## The substitution energy, maximum gap near the Fermi level and maximum atomic spin moment of point defects in crystals that contain lithium

For 15 point defects in crystals that contain lithium, the substitution energy, maximum gap near the Fermi level and maximum atomic spin moment were calculated with PBEsol, using the unnamed plane-wave code. The results are collected in the table that follows.

```
crystal,crystal structure,defect,substitution energy (eV),max. gap near the Fermi level (eV),max. spin moment of an atom (μB)
Li2O,antifluorite,"P-doped, cell of 48 atoms",7.34,3.1,0.377
Li2PNO2,Cmc2_1,"Sn-doped, cell of 36 atoms",6.35,4.2,0.186
LiAlO2,P4_12_12,"Sn-doped, cell of 32 atoms",5.83,2.9,0.116
NaLi4F5,I4/mmm,"Cd-doped, cell of 50 atoms",5.45,4.9,0.135
LiNbO3,R-3,"N-doped, cell of 40 atoms",5.40,2.7,0.548
Li3AsO4,Pmn2_1,"N-doped, cell of 32 atoms",5.30,2.8,0.537
CsLiMoO4,F-43m,"Co-doped, cell of 28 atoms",4.40,1.9,1.824
Li7TaO6,R3,"Zn-doped, cell of 28 atoms",3.86,3.2,0.099
LiCl,Immm,"Se-doped, +1.5% biaxial strain in the (110) plane, cell of 54 atoms",3.50,4.5,0.458
Li6BrClO2,P4/mmm,"Ni-doped, cell of 30 atoms",3.29,1.7,0.707
NaLiCr2F8,Immm,"Pb-doped, cell of 36 atoms",2.18,1.2,2.318
LiLa2FeO6,R-3,"Ir-doped, cell of 40 atoms",1.96,0.4,2.126
BaLiP,P-62m,"Ge-doped, cell of 27 atoms",1.82,0.7,0.200
LiO,P6_3/mmc,"Be-doped, cell of 32 atoms",-1.03,2.0,0.353
NaLiAsPN4,I-4,"O-doped, cell of 32 atoms",-1.71,2.1,0.110
```

Of all the entries, P-doped Li2O shows the highest substitution energy and O-doped NaLiAsPN4 the lowest: 7.34 eV against -1.71 eV. As a rule, though not without exceptions, the maximum gap near the Fermi level rises with the substitution energy.

The trend fails for Sn-doped LiAlO2 against Se-doped LiCl: Sn-doped LiAlO2 leads in substitution energy (5.83 eV against 3.50 eV), but its maximum gap near the Fermi level is smaller (2.9 eV against 4.5 eV). A close match in substitution energy does not guarantee a close match in maximum gap near the Fermi level. Cd-doped NaLi4F5 and N-doped LiNbO3 lie at 5.45 eV and 5.40 eV in the one, yet at 4.9 eV and 2.7 eV in the other.

All defects are taken to be neutral. Their energies are given for atoms exchanged with the pure elements.